The table lists work function and density of states near the Fermi level for 11 single layers, calculated with LDA in GPAW. The crystal structures were relaxed beforehand with r2SCAN.

```
crystal	work function (eV)	DOS within 0.2 eV of the Fermi level (states/eV per atom)
NbMoTe4	5.27	0.751
HfWTe4	4.80	0.666
NbSnTe4	5.26	0.656
ReWS4	4.48	0.576
TaSnSe2S2	5.46	0.494
GeSn2Te4Se2	5.53	0.444
MnBrO	5.82	0.388
ZrHfSn2Te8	5.35	0.371
ReWTe4	4.69	0.347
MoTe2	4.83	0.212
WMoTe4	4.79	0.166
```

Of all entries, MnBrO has the largest work function, 5.82 eV, and ReWS4 the smallest, 4.48 eV. No clear relation between work function and density of states near the Fermi level is seen in this table. The work function is almost equal for HfWTe4 (4.80 eV) and MoTe2 (4.83 eV). The density of states near the Fermi level, however, differs clearly: 0.666 states/eV per atom against 0.212 states/eV per atom. Splitting the table into the 4 crystals that contain tungsten and the remainder gives mean work functions of 4.69 eV and 5.36 eV, respectively.